Crystals of 5 elements compared by minimum direct gaps

Take 10 crystals of 5 elements. Their minimum direct gaps were worked out with LDA in GPAW 26.7.0, and that is what the table shows. All crystal structures had been relaxed with PBE before these calculations were run. The mean atomic mass isn't a result of the calculations. It follows directly from the formula.

| crystal | structure | minimum direct gap (eV) | mean atomic mass (u) |
|---|---|---|---|
| LiLaHfTiO6 | F-43m | 2.32 | 46.82 |
| NaTeH6O6F | R3 | 3.25 | 18.11 |
| YScAlInO6 | R3 | 3.71 | 37.17 |
| Zn2Al2GaInO8 | Pm | 1.77 | 35.52 |
| Li3ScMo2As2O14 | P-1 | 2.81 | 28.70 |
| KLaTaBiO6 | P4mm | 1.59 | 66.39 |
| MgZnSiGeO6 | R3 | 3.37 | 28.64 |
| CaTi2PbSO5 | Amm2 | 1.73 | 45.51 |
| Li3AlMo2As2O14 | P-1 | 2.73 | 27.89 |
| Sn2Pb2Te2SeS | Pm | 0.21 | 127.26 |

YScAlInO6 comes out with the largest minimum direct gap in the table, 3.71 eV, while Sn2Pb2Te2SeS has the smallest, 0.21 eV. On the whole, the larger the minimum direct gap, the lower the mean atomic mass, as a rule rather than without fail. An exception is YScAlInO6: its minimum direct gap is larger than that of Li3AlMo2As2O14 (3.71 eV against 2.73 eV), yet its mean atomic mass is higher (37.17 u against 27.89 u).